# Minimum direct gaps of crystals that contain chlorine

Calculations with PBE, run in Quantum ESPRESSO, provide the minimum direct gaps of the 9 crystals that contain chlorine in the table below. We use crystal structures that LDA relaxed beforehand. The calculations do not produce the mean atomic mass. It follows from the formula.

```
crystal       structure  minimum direct gap (eV)  mean atomic mass (u)
Cs2Ge2Br3Cl3         Cm                     0.35                  75.7
AlCdS2Cl           P2/m                     1.76                  47.8
Li5AgCl6           C2/m                     3.81                  29.6
Li2BiCl5           I4/m                     2.26                  50.0
Cs2Pb2Br3Cl3         Cm                     1.69                 102.6
KTlTeCl6       P4_2/mmc                     2.50                  64.9
Li5AuCl6           C2/m                     3.11                  37.0
ScCdS2Cl           P2/m                     1.07                  51.4
Na3ClO            Pm-3m                     2.34                  24.1
```

Of all entries, Li5AgCl6 has the largest minimum direct gap, at 3.81 eV, and Cs2Ge2Br3Cl3 the smallest minimum direct gap, at 0.35 eV. In most cases, a crystal with a higher mean atomic mass shows a smaller minimum direct gap. The tendency does not hold for KTlTeCl6 and AlCdS2Cl. Although KTlTeCl6 has a higher mean atomic mass (64.9 u against 47.8 u), its minimum direct gap is larger than that of AlCdS2Cl (2.50 eV against 1.76 eV). Crystals that contain lithium, 3 in this table, reach a mean minimum direct gap of 3.06 eV, while the others average 1.62 eV.